### Calculated band gap and lattice parameter a for crystals of space group I-42m

For this report, 9 crystals of space group I-42m were studied. Their band gap and lattice parameter a, as calculated with PBE in ABINIT, are shown in the table.

```
crystal    band gap (eV)  a (Å)
ZnIn2Se4           0.828   5.87
InTl2SbS4          0.910   7.88
TiAl2PbO6          0.995   5.31
CaTiAl2O6          1.381   5.18
BaTiAl2O6          1.483   5.44
CaTi2PbO6          1.960   5.50
Zr2HfTiO8          3.453   5.06
ZrHf2SnO8          3.593   5.11
Zr3HfO8            4.172   5.11
```

The lattice parameter a ranges from 5.06 Å for Zr2HfTiO8 up to 7.88 Å for InTl2SbS4. As a rough trend, the lattice parameter a is smaller for crystals whose band gap is larger. CaTi2PbO6 and TiAl2PbO6 go against this tendency. CaTi2PbO6 has the larger band gap of the two (1.960 eV against 0.995 eV), but its lattice parameter a (5.50 Å) is larger than that of TiAl2PbO6 (5.31 Å).